## Point defects in crystals that contain scandium, density of states near the Fermi level and distance to the site's neighbours

The 11 point defects in crystals that contain scandium in the table are listed with their density of states near the Fermi level and distance to the site's neighbours. These were obtained from calculations with PBEsol in VASP.

| crystal | crystal structure | defect | DOS within 0.4 eV of the Fermi level (states/eV per atom) | mean distance to neighbours (Å) |
|---|---|---|---|---|
| YSc2N3 | P-3m1 | Al-doped, cell of 24 atoms | 0.0 | 2.2113 |
| ScN | I4/mmm | 25% Sr, +1.6% biaxial strain in the (001) plane | 0.3 | 2.3611 |
| ScNi2 | cubic Laves | Cu-doped, cell of 24 atoms | 0.8 | 2.4180 |
| ScS | Immm | 6.25% Zr, −0.75% biaxial strain in the (110) plane | 0.5 | 2.5965 |
| ScAuSi | P-6m2 | In-doped, cell of 24 atoms | 0.4 | 2.6132 |
| Sc2AlSi2 | P4/mbm | Ge-doped, cell of 30 atoms | 0.4 | 2.6373 |
| ScCo3B2 | P6/mmm | Hf-doped, cell of 36 atoms | 0.6 | 2.8220 |
| ScZn3 | P6_3/mmc | 25% Hf | 0.4 | 2.8378 |
| Mg2Sc | P6_3/mmc | 25% Al | 1.0 | 3.0623 |
| Sc2Al | P6_3/mmc | 25% In | 1.1 | 3.0980 |
| Sc5Si3 | P6_3/mcm | Zr-doped, cell of 32 atoms | 0.7 | 3.2024 |

- The largest distance to the site's neighbours belongs to Zr-doped Sc5Si3 (3.2024 Å), the smallest distance to the site's neighbours to Al-doped YSc2N3 (2.2113 Å).
- Crystals with a larger distance to the site's neighbours mostly have a higher density of states near the Fermi level as well.
- An exception: ScZn3 with 25% Hf, with a larger distance to the site's neighbours than Cu-doped ScNi2 (2.8378 Å against 2.4180 Å), has a density of states near the Fermi level of 0.4 states/eV per atom, which is lower than the 0.8 states/eV per atom of Cu-doped ScNi2.